The table below gives the calculated band gaps of 20 crystals that contain oxygen, obtained with SCAN in VASP. The crystal structures had been relaxed beforehand with PBEsol. The mean atomic mass column is derived from the formula and is not a result of the runs.

```
crystal             band gap (eV)  mean atomic mass (u)
BaBiBrO2 (I4mm)             2.131                  91.6
Gd2O3 (P-3m1)               4.003                  72.5
LiHf2BiO6 (I-42m)           2.595                  66.9
ZrHf3O8 (Amm2)              4.930                  62.9
SrHfO3 (P4mm)               4.285                  62.8
HfSnO4 (Pmmn)               2.506                  60.2
NbGaSe2O2 (Cmmm)            0.000                  58.8
Ba2NbSnO6 (P4/mmm)          0.000                  58.2
ZrHfO4 (P2_1)               4.566                  55.6
Ba2NbFeO6 (P4/mmm)          0.000                  51.9
Ba2TiNbO6 (Fm-3m)           0.000                  51.1
AlGaIn2O4 (P-3m1)           0.000                  48.8
WMoO6 (P2_1)                1.671                  47.0
KTiSeO (Pmm2)               0.145                  45.5
TiWO5 (Amm2)                0.000                  44.5
LaAlO3 (I4/mcm)             4.088                  42.8
SiSn3O8 (Cmmm)              1.894                  42.7
YNbO4 (P2/c)                3.801                  41.0
MgV2O6 (C2/m)               2.784                  24.7
Mg3SO2 (P-3m1)              1.096                  22.8
```

For LaAlO3 and SiSn3O8 the mean atomic mass is almost equal (42.8 u, 42.7 u), whereas the band gap is 4.088 eV for one and 1.894 eV for the other. Across these crystals, the band gap shows no clear trend with the mean atomic mass. Of the crystals listed, 5 contain hafnium. Their mean band gap is 3.776 eV, compared with 1.441 eV for the rest.